Density of states near the Fermi level, substitution energy and change in volume per atom of point defects in crystals that contain silicon

The table gives calculated values for 8 point defects in crystals that contain silicon. It shows the density of states near the Fermi level, substitution energy and change in volume per atom. We used r2SCAN+rVV10 in the unnamed code for all of them.

\begin{tabular}{lrrrrr}
\hline
crystal & crystal structure & defect & DOS within 0.4 eV of the Fermi level (states/eV per atom) & substitution energy (eV) & change in volume (\%) \\
\hline
LaFeSi & P4/nmm & Zn-doped, cell of 24 atoms & 0.7 & 0.086 & 0.61 \\
TiCoSi & P-62m & Fe-doped, cell of 27 atoms & 0.6 & 0.510 & 0.08 \\
Ta2Si & I4/mcm & Pb-doped, cell of 24 atoms & 0.5 & 3.878 & 1.55 \\
NiSi2 & fluorite & Hf-doped, cell of 24 atoms & 0.4 & 3.030 & 5.79 \\
Nb2Si3C5 & P3m1 & Ge-doped, cell of 40 atoms & 0.3 & 2.971 & 2.65 \\
Ni3PtSi4 & Pm & Ag-doped, cell of 32 atoms & 0.3 & 2.683 & 2.44 \\
CoSi2 & fluorite & Pt-doped, cell of 24 atoms & 0.3 & -0.145 & 2.94 \\
PtSi & Pnma & Fe-doped, cell of 32 atoms & 0.2 & 0.643 & -1.61 \\
\hline
\end{tabular}

There is no clear trend between density of states near the Fermi level and change in volume per atom in this set of crystals. The highest density of states near the Fermi level belongs to Zn-doped LaFeSi, with 0.7 states/eV per atom. The lowest density of states near the Fermi level belongs to Fe-doped PtSi, with 0.2 states/eV per atom.